The substitution energy, distance to the site's neighbours and change in volume per atom of point defects in crystals that contain molybdenum

For 17 point defects in crystals that contain molybdenum, the following table gives the substitution energy, distance to the site's neighbours and change in volume per atom. All values were calculated with MACE-MPA-0+D3(BJ), using MACE.

| crystal | crystal structure | defect | substitution energy (eV) | mean distance to neighbours (Å) | change in volume (%) |
|---|---|---|---|---|---|
| WMoSeS3 | P3m1 | Nb-doped, cell of 36 atoms | -0.6 | 2.506 | 0.536 |
| WMo3S8 | Pmm2 | Ta-doped, cell of 24 atoms | -0.4 | 2.437 | 0.166 |
| WMoSe4 | Pmma | S-doped, cell of 24 atoms | -0.4 | 2.417 | -0.660 |
| W2MoS6 | Cm | V-doped, cell of 36 atoms | 0.1 | 2.352 | -0.167 |
| Mo2TeSeS2 | P3m1 | Br-doped, cell of 24 atoms | 0.6 | 2.621 | 2.371 |
| W3MoTe4Se4 | P3m1 | Br-doped, cell of 36 atoms | 0.6 | 2.664 | 0.609 |
| W3MoSe5S3 | P3m1 | I-doped, cell of 36 atoms | 1.0 | 2.733 | 1.441 |
| Mo4Se7S | P3m1 | P-doped, cell of 36 atoms | 1.1 | 2.400 | -0.696 |
| W2Mo2Se3S5 | Cm | Cr-doped, cell of 24 atoms | 1.3 | 2.353 | -0.608 |
| MoTeS | P-3m1 | As-doped, −0.8% biaxial strain in the (0001) plane, cell of 24 atoms | 1.3 | 2.562 | -1.425 |
| WMoSe2S2 | P-6m2 | Cr-doped, cell of 24 atoms | 1.3 | 2.344 | -0.150 |
| Mo4SeS7 | Pm | Cr-doped, cell of 24 atoms | 1.4 | 2.332 | -0.254 |
| MoSe2 | P6_3/mmc | Mg-doped, cell of 24 atoms | 1.6 | 2.588 | 0.486 |
| Mo2Se3S | P3m1 | P-doped, cell of 24 atoms | 1.6 | 2.403 | -0.373 |
| W2Mo2Se5S3 | P3m1 | Fe-doped, cell of 36 atoms | 2.0 | 2.359 | 0.125 |
| Mo4Se3S5 | P3m1 | Sb-doped, cell of 36 atoms | 2.1 | 2.739 | 1.153 |
| WMo2S6 | Cm | Fe-doped, cell of 27 atoms | 2.3 | 2.277 | -0.101 |

The highest substitution energy in the table belongs to Fe-doped WMo2S6, at 2.3 eV, and the lowest to Nb-doped WMoSeS3, at -0.6 eV. Ordering the crystals by substitution energy does not bring any evident order to their distance to the site's neighbours. The defects are neutral, and their energies refer to atoms exchanged with the pure elements.